Density and volume per atom of crystals of space group Pmm2

Calculations with PBEsol in VASP 6.6.1 provide the density and volume per atom of the 11 crystals of space group Pmm2 shown in the table below. Unlike the other quantities, the mean atomic mass is not calculated but derived from the chemical formula.

```
crystal	density (g/cm³)	volume per atom (Å³)	mean atomic mass (u)
AlGa3In2Sb6	5.4	30.7	99.70
Al3InAs4	4.3	24.1	61.93
K2Al2TeSO2	3.0	22.0	40.48
Mn4Pb4As3P	9.0	20.0	108.69
HfTi	9.9	19.0	113.18
VAgSeO	5.9	17.8	63.45
CoPdBiAs	10.6	17.7	112.31
Nb3Al2Mo3	8.1	15.9	77.57
TlW2BiO6	11.3	12.9	87.70
Fe2Ni3Pd2Pt	11.6	12.4	86.96
Zr3HfC2N2	8.6	12.2	63.02
```

The table shows a broad inverse tendency: where the density is higher, the volume per atom is usually smaller. One departure concerns HfTi and Nb3Al2Mo3. With a density of 9.9 g/cm³, HfTi exceeds Nb3Al2Mo3 (8.1 g/cm³), while its volume per atom, at 19.0 Å³, is larger than that of Nb3Al2Mo3, at 15.9 Å³. Density is the mean atomic mass divided by the volume per atom. For HfTi, the mean atomic mass is 113.18 u, against 77.57 u for Nb3Al2Mo3, and this heavier average more than offsets its larger volume per atom. That is why HfTi is the denser crystal.